Calculated elastic constant C33, elastic constant C12 and Young's modulus of crystals of space group R-3m

The table below gives the elastic constant C33, elastic constant C12 and Young's modulus of 11 crystals of space group R-3m, calculated with MACE-MPA-0 in MACE.

```json
[
  {"crystal": "HfTiCN", "C33 (GPa)": 490.1, "C12 (GPa)": 141.0, "Young's modulus (GPa)": 431},
  {"crystal": "HfTaSi2", "C33 (GPa)": 183.9, "C12 (GPa)": 56.9, "Young's modulus (GPa)": 172},
  {"crystal": "LiGaO2", "C33 (GPa)": 209.6, "C12 (GPa)": 97.5, "Young's modulus (GPa)": 197},
  {"crystal": "ZrTaSi2", "C33 (GPa)": 194.5, "C12 (GPa)": 53.8, "Young's modulus (GPa)": 192},
  {"crystal": "B6Sb", "C33 (GPa)": 265.6, "C12 (GPa)": 159.7, "Young's modulus (GPa)": 221},
  {"crystal": "TiTaSi2", "C33 (GPa)": 185.7, "C12 (GPa)": 48.9, "Young's modulus (GPa)": 189},
  {"crystal": "ZrGeO4", "C33 (GPa)": 255.4, "C12 (GPa)": 161.8, "Young's modulus (GPa)": 192},
  {"crystal": "Mo3Sb2", "C33 (GPa)": 153.6, "C12 (GPa)": 70.7, "Young's modulus (GPa)": 83},
  {"crystal": "TiCrC2", "C33 (GPa)": 519.6, "C12 (GPa)": 158.2, "Young's modulus (GPa)": 418},
  {"crystal": "HfSn3Te8", "C33 (GPa)": 38.4, "C12 (GPa)": 15.8, "Young's modulus (GPa)": 27},
  {"crystal": "MoSiN2", "C33 (GPa)": 564.0, "C12 (GPa)": 221.2, "Young's modulus (GPa)": 316}
]
```

The values of Young's modulus span the interval between HfSn3Te8, with 27 GPa, and HfTiCN, with 431 GPa. Crystals with a higher Young's modulus tend to have a higher elastic constant C33 as well. Compare HfTiCN with MoSiN2: the Young's modulus is 431 GPa for HfTiCN and 316 GPa for MoSiN2, so higher for HfTiCN, whereas the elastic constant C33 of HfTiCN, 490.1 GPa, is lower than that of MoSiN2, 564.0 GPa. Averaged over the 3 crystals that contain titanium, the Young's modulus is 346 GPa. For the others the mean is 175 GPa.